Below you'll find densities of states near the Fermi level for 9 crystals of space group P-6m2. These are calculated values (r2SCAN, run in VASP 6.6.1). The structures themselves come from an earlier relaxation with PBE, not with the method used here. The mean atomic mass is taken from the formula, not from any of the calculations.

\begin{tabular}{lrr}
\hline
crystal & DOS within 0.2 eV of the Fermi level (states/eV per atom) & mean atomic mass (u) \\
\hline
MgZrHg6 & 0.470 & 165 \\
WMoN2 & 0.427 & 77 \\
TaPbSe2 & 0.403 & 137 \\
Cd3Pb3B2C2 & 0.401 & 100 \\
TaMoN2 & 0.392 & 76 \\
V2W3N5 & 0.372 & 72 \\
Ti2GaAs3 & 0.330 & 65 \\
YBe2BrN2 & 0.306 & 36 \\
Nb2CO & 0.100 & 53 \\
\hline
\end{tabular}

MgZrHg6 has the highest density of states near the Fermi level in the table (0.470 states/eV per atom), and Nb2CO has the lowest density of states near the Fermi level (0.100 states/eV per atom). Going up in density of states near the Fermi level, the mean atomic mass mostly goes up as well: a higher density of states near the Fermi level tends to come with a higher mean atomic mass. It doesn't hold for WMoN2 and TaPbSe2. With 0.427 states/eV per atom against 0.403 states/eV per atom, WMoN2 has the higher density of states near the Fermi level of the two, yet its mean atomic mass (77 u) is lower than that of TaPbSe2 (137 u).